The table lists the density, elastic constant C12 and lattice parameter a of 7 crystals of space group Fm-3m that contain oxygen, as calculated with PET-MAD-S 1.6 in UPET 0.3.1. Values of mean atomic mass are taken from the formula and were not calculated.

| crystal | density (g/cm³) | mean atomic mass (u) | C12 (GPa) | a (Å) |
|---|---|---|---|---|
| Sr2CaMoO6 | 4.8 | 41 | 56.89 | 8.2462 |
| Sr2VAlO6 | 5.3 | 35 | 117.91 | 7.5893 |
| Ba2CaMoO6 | 5.7 | 51 | 54.49 | 8.3838 |
| Sr2MgWO6 | 6.4 | 48 | 79.25 | 7.9096 |
| Ba2VGaO6 | 6.6 | 49 | 122.10 | 7.8931 |
| Ba2MgWO6 | 7.2 | 58 | 85.17 | 8.1067 |
| Ba2TaBiO6 | 8.0 | 76 | 59.68 | 8.5972 |

Where the lattice parameter a is larger, the elastic constant C12 is usually lower. One exception is given by Ba2VGaO6 and Sr2VAlO6, with values of lattice parameter a of 7.8931 Å and 7.5893 Å and values of elastic constant C12 of 122.10 GPa and 117.91 GPa. Here the crystal with the larger lattice parameter a, Ba2VGaO6, has the higher elastic constant C12. The elastic constant C12 is highest for Ba2VGaO6 and lowest for Ba2CaMoO6, with values of 122.10 GPa and 54.49 GPa respectively.